### On the net spin moment per atom, degree of spin polarisation near the Fermi level and density of states near the Fermi level of crystals of three elements

We calculated the net spin moment per atom, degree of spin polarisation near the Fermi level and density of states near the Fermi level of 14 crystals of three elements with revPBE, using GPAW 26.7.0, and the results are given below. All structures had first been relaxed with PBEsol.

\begin{tabular}{lrrrr}
\hline
crystal & structure & net moment per atom (μB) & degree of spin polarisation (\%) & DOS within 0.2 eV of the Fermi level (states/eV per atom) \\
\hline
HfVO4 & P4/mmm & 0.2 & 100 & 0.326 \\
Fe4Si3Pb & R3 & 0.5 & 77 & 0.822 \\
Fe4Si3Sn & R3 & 0.5 & 71 & 0.827 \\
GaCoO3 & cubic perovskite & 0.3 & 61 & 0.717 \\
Ca3Ce3Sn2 & Pmmm & 0.5 & 58 & 2.499 \\
MnCoB2 & Pmn2\_1 & 0.5 & 48 & 0.500 \\
AlCo3Cu4 & P3m1 & 0.6 & 44 & 0.590 \\
Fe3NiPt & P4mm & 1.8 & 44 & 0.802 \\
NaMnP & P4/nmm & 0.4 & 34 & 0.498 \\
MnNi2Sn & Heusler & 1.0 & 27 & 0.645 \\
FeNiB8 & C2/m & 0.1 & 19 & 0.480 \\
Ta2CrC3 & Immm & 0.4 & 12 & 0.320 \\
MnFe3N & Pm-3m & 2.0 & 9 & 1.128 \\
MnMo3P4 & P-6m2 & 0.1 & 4 & 0.488 \\
\hline
\end{tabular}

Across the table, the 5 crystals that contain iron had a mean net spin moment per atom of 1.0 μB, and the others one of 0.4 μB. On the whole, the density of states near the Fermi level rose with the net spin moment per atom, though not in every case. This did not hold for Fe3NiPt and Ca3Ce3Sn2. Fe3NiPt had a larger net spin moment per atom (1.8 μB, against 0.5 μB for Ca3Ce3Sn2), and yet its density of states near the Fermi level was lower: 0.802 states/eV per atom against 2.499 states/eV per atom.